**Computed work function and density of states near the Fermi level for a set of films that contain gold**

The table lists the work function and density of states near the Fermi level of 9 films that contain gold, calculated with WC in SIESTA 5.4.2. The crystal structures were relaxed beforehand with PBEsol.

```
crystal            crystal structure    film  work function (eV)  DOS within 0.2 eV of the Fermi level (states/eV per atom)
Li2Mg4CoAu(11-20)               R-3m  11.3 Å                 3.5                                                      0.561
Ti2AuPt(110)                  P4/mmm   4.0 Å                 3.8                                                      1.696
Ti2CuAu(110)                    P4mm   4.5 Å                 4.1                                                      1.181
AlAu(001)                       Pnma  12.5 Å                 4.2                                                      0.328
CuAuSn8(100)                    C222   9.7 Å                 4.2                                                      0.484
In2CuAu3(110)                   P4mm   7.5 Å                 4.5                                                      0.390
CuAuSb(010)                     Pmm2  14.7 Å                 4.6                                                      0.331
AgAu2(010)                      Immm   6.1 Å                 4.9                                                      0.281
CuAu3(311)                Cu3Au type   4.8 Å                 5.0                                                      0.271
```

A higher density of states near the Fermi level generally goes with a smaller work function. The trend does not hold for In2CuAu3(110) against AlAu(001). Although In2CuAu3(110) has a higher density of states near the Fermi level, 0.390 states/eV per atom compared with 0.328 states/eV per atom, its work function of 4.5 eV is larger than the 4.2 eV of AlAu(001). At the two ends of the range in density of states near the Fermi level stand Ti2AuPt(110), with 1.696 states/eV per atom, and CuAu3(311), with 0.271 states/eV per atom.